## Computed values for crystals of space group P-6 that contain germanium: formation energy, lattice parameter c and mean nearest-neighbour distance

Calculated with PBEsol in Quantum ESPRESSO, the formation energy, lattice parameter c and mean nearest-neighbour distance of 7 crystals of space group P-6 that contain germanium are set out below. The mean atomic mass requires no calculation, being determined by the formula. These results say nothing about whether each crystal can be synthesised, and some of the structures exist only in theory.

| crystal | formation energy (eV/atom) | mean atomic mass (u) | c (Å) | mean nearest-neighbour distance (Å) |
|---|---|---|---|---|
| Pd6SiGe2 | -0.64 | 90.2 | 3.4528 | 2.4789 |
| Pd6Si2Ge | -0.71 | 85.3 | 3.4498 | 2.4763 |
| Si3Ge3N8 | -0.73 | 29.6 | 2.9956 | 1.7663 |
| Ti3Co3Si2Ge | -0.79 | 49.9 | 3.6671 | 2.3938 |
| Ti3Ni3Si2Ge | -0.82 | 49.8 | 3.6413 | 2.4091 |
| Hf3Ge3N8 | -0.83 | 61.8 | 3.2528 | 1.9049 |
| Hf3Rh3Si2Ge | -1.05 | 108.1 | 3.8410 | 2.5570 |

The largest lattice parameter c in the table belongs to Hf3Rh3Si2Ge, at 3.8410 Å, and the smallest to Si3Ge3N8, at 2.9956 Å. On the whole, a larger lattice parameter c goes with a larger mean nearest-neighbour distance. Ti3Co3Si2Ge is an exception: its lattice parameter c is larger than that of Pd6SiGe2 (3.6671 Å against 3.4528 Å), yet its mean nearest-neighbour distance is smaller (2.3938 Å against 2.4789 Å).